Below are 9 crystals that contain aluminium. Their band gap and effective electron mass come from calculations with PBEsol+D3(BJ) in SIESTA 5.4.2. The relaxation of the structures was done beforehand, with r2SCAN. The column with the mean atomic mass needs no calculation. The formula is enough to find it. Some of these crystals exist only on paper. The calculations do not show whether all of them can be made.

\begin{tabular}{lrrr}
\hline
crystal & mean atomic mass (u) & band gap (eV) & electron mass (mₑ) \\
\hline
Al3B5N8 (Cm) & 15 & 3.160 & 0.402 \\
Al3Ga3In2N8 (Pm) & 39 & 1.154 & 0.185 \\
ZnAlInO4 (Imma) & 39 & 2.189 & 0.251 \\
Al2CuAsSe2 (I-4m2) & 58 & 0.771 & 0.166 \\
AlAgTeS (P1) & 74 & 1.131 & 0.177 \\
AlAgTeS (C2) & 74 & 1.157 & 0.176 \\
AlIn3N4 (Pm) & 53 & 0.462 & 0.080 \\
AlN (zinc blende) & 20 & 3.182 & 0.363 \\
Al3Ga5C6 (Pm) & 36 & 0.564 & 0.238 \\
\hline
\end{tabular}

The mean atomic mass and the effective electron mass tend to move in opposite directions. A crystal with a higher mean atomic mass usually has a smaller effective electron mass. AlAgTeS (P1) does not fit the trend when compared with AlIn3N4. It has the higher mean atomic mass of the two (74 u and 53 u). However, its effective electron mass is larger (0.177 mₑ and 0.080 mₑ). The largest effective electron mass belongs to Al3B5N8, with 0.402 mₑ. The smallest effective electron mass belongs to AlIn3N4, with 0.080 mₑ.